### Point defects in crystals that contain indium compared by maximum gap near the Fermi level and maximum shift of a host atom

For 7 point defects in crystals that contain indium we tabulate the maximum gap near the Fermi level and maximum shift of a host atom. These are computed results, obtained with PBEsol using the unnamed plane-wave code.

```
crystal     crystal structure                                                               defect  max. gap near the Fermi level (eV)  max. shift of a host atom (Å)
In2CdO4                spinel                                    Na interstitial, cell of 29 atoms                               0.808                          1.326
Sc3InN4                  R-3m                                    Li interstitial, cell of 33 atoms                               0.495                          0.313
AlIn3P4                 P-43m                                  In-on-Al antisite, cell of 32 atoms                               1.105                          0.144
AlGaIn4As6                 Cm                           As vacancy (site 3 of 4), cell of 35 atoms                               0.292                          0.688
LiIn2CuTe4                I-4  Li vacancy, +2% biaxial strain in the (001) plane, cell of 31 atoms                               0.537                          0.200
In2SiGeO7                  Cm                            O vacancy (site 4 of 5), cell of 32 atoms                               1.488                          0.192
AlInO3               P6_3/mmc                                  Al-on-In antisite, cell of 40 atoms                               2.232                          0.180
```

For the maximum shift of a host atom, the extremes are the Na interstitial in In2CdO4 (1.326 Å) and the In-on-Al antisite in AlIn3P4 (0.144 Å), the former being the largest and the latter the smallest. There is a tendency, rather than a strict rule, for a larger maximum gap near the Fermi level to accompany a smaller maximum shift of a host atom. One case running against this is the Na interstitial in In2CdO4, whose maximum gap near the Fermi level (0.808 eV) exceeds that of the Li interstitial in Sc3InN4 (0.495 eV) while its maximum shift of a host atom (1.326 Å) is larger than that of the Li interstitial in Sc3InN4 (0.313 Å).